This entry covers 12 point defects in crystals that contain tellurium. Their substitution energy and distance to the site's neighbours come from PBE+D3(BJ) calculations run in the unnamed plane-wave code.

\begin{tabular}{lrrrr}
\hline
crystal & crystal structure & defect & substitution energy (eV) & mean distance to neighbours (Å) \\
\hline
BiSb3Te5Se & R3m & I-doped, cell of 40 atoms & 0.52 & 3.2052 \\
ZrGeTe4 & Cmc2\_1 & Sb-doped, cell of 36 atoms & 0.68 & 2.9296 \\
Sn4Te3Se2S3 & Pm & Cl-doped, cell of 24 atoms & -0.76 & 2.8365 \\
NbWTe4 & Cm & I-doped, cell of 36 atoms & -0.38 & 2.7678 \\
NbW3Te8 & Pm & V-doped, cell of 48 atoms & 0.41 & 2.7532 \\
Ga4Te3Se & P-3m1 & Bi-doped, cell of 48 atoms & 1.25 & 2.6925 \\
WTeSe & P6\_3mc & Mo-doped, −1.5\% biaxial strain in the (0001) plane, cell of 24 atoms & -0.50 & 2.6189 \\
Al4TeSeS2 & P3m1 & Zn-doped, cell of 32 atoms & 0.30 & 2.6168 \\
Ta2Mo2Te3S5 & Cm & Cl-doped, cell of 24 atoms & -0.20 & 2.5216 \\
Hf2Te2SeS & Cm & P-doped, cell of 24 atoms & 1.89 & 2.5163 \\
W4Te3S5 & Cm & V-doped, cell of 24 atoms & -0.37 & 2.4216 \\
Te6Br2O11 & Cmcm & Al-doped, cell of 38 atoms & -2.10 & 1.7860 \\
\hline
\end{tabular}

Of all the crystals listed, P-doped Hf2Te2SeS comes out with the highest substitution energy (1.89 eV), while Al-doped Te6Br2O11 has the lowest (-2.10 eV). No clear link between the substitution energy and the distance to the site's neighbours shows up in these results.

Each defect is neutral, and its energy is taken relative to the pure elements, with which atoms are exchanged.